Overview of density of states near the Fermi level, maximum shift of a host atom, defect formation energy and outward shift of the neighbours for carbon vacancies

I've put the density of states near the Fermi level, maximum shift of a host atom, defect formation energy and outward shift of the neighbours of 9 carbon vacancies into the table below. The figures come from PBEsol calculations run in Quantum ESPRESSO.

| crystal | crystal structure | defect | DOS within 0.4 eV of the Fermi level (states/eV per atom) | max. shift of a host atom (Å) | defect formation energy (eV) | mean outward shift of neighbours (Å) |
|---|---|---|---|---|---|---|
| Zr2RuC | P6_3/mmc | C vacancy, cell of 31 atoms | 0.66 | 0.07 | 1.895 | 0.06 |
| Ti4CN3 | P-3m1 | C vacancy, cell of 31 atoms | 0.34 | 0.06 | 1.856 | 0.06 |
| Hf2TaC3 | P-3m1 | C vacancy (next to 6 Hf), cell of 23 atoms | 0.24 | 0.07 | 1.354 | 0.07 |
| Nb2CS | P6_3/mmc | C vacancy, cell of 31 atoms | 0.42 | 0.06 | 1.106 | -0.03 |
| ZrTiCN | R3m | C vacancy, cell of 27 atoms | 0.31 | 0.15 | 1.047 | 0.11 |
| TiTaC2 | R-3m | C vacancy (next to 6 Ta), cell of 31 atoms | 0.29 | 0.05 | 0.621 | 0.02 |
| TaC | I4/mmm | C vacancy, −1.6% biaxial strain in the (001) plane, cell of 31 atoms | 0.31 | 0.04 | 0.534 | 0.02 |
| ZrTa3C4 | Pm-3m | C vacancy (next to 6 Ta), cell of 31 atoms | 0.29 | 0.13 | 0.278 | 0.13 |
| Si3Ge2C | I-4m2 | C vacancy, cell of 29 atoms | 0.21 | 0.23 | -0.571 | -0.03 |

The density of states near the Fermi level ranges from 0.21 states/eV per atom for the C vacancy in Si3Ge2C up to 0.66 states/eV per atom for the C vacancy in Zr2RuC. There is a general tendency for the defect formation energy to be higher where the density of states near the Fermi level is higher. The C vacancy in TaC goes against this: its density of states near the Fermi level is higher than that of the C vacancy in Hf2TaC3 (0.31 states/eV per atom against 0.24 states/eV per atom), yet its defect formation energy is lower (0.534 eV against 1.354 eV). The mean density of states near the Fermi level is 0.42 states/eV per atom for the 3 crystals that contain zirconium and 0.30 states/eV per atom for all the others. Each defect is neutral, and its energy is taken relative to the pure elements for the atoms exchanged.